Below are calculated band gaps for 11 crystals with the zinc-blende structure. The method throughout is r2SCAN, and the code is GPAW. We did not relax the structures again here. They come from an earlier relaxation with PBEsol. We list the mean atomic mass for reference only, since it comes from the formula and not from the calculations.

```
crystal	mean atomic mass (u)	band gap (eV)
WP	107.41	0.000
AlAs	50.95	1.818
HgS	116.33	0.000
BP	20.89	1.403
AlP	28.98	1.932
WC	97.93	0.000
BeSe	43.99	3.089
TaC	96.48	0.000
NbN	53.46	0.000
GeC	42.32	1.906
AlSb	74.37	1.517
```

For AlP 1.932 eV, AlAs 1.818 eV, AlSb 1.517 eV, where one element steps down its group, the band gap drops steadily from one member to the next. Crystals with a larger band gap tend to have a lower mean atomic mass, though this is a tendency and not a strict rule. An exception to watch for is BeSe. Its band gap of 3.089 eV is above the 1.403 eV of BP, and still its mean atomic mass (43.99 u) is higher than that of BP (20.89 u). Averaged over the 3 crystals that contain aluminium, the band gap is 1.756 eV, compared with 0.800 eV for the remaining ones.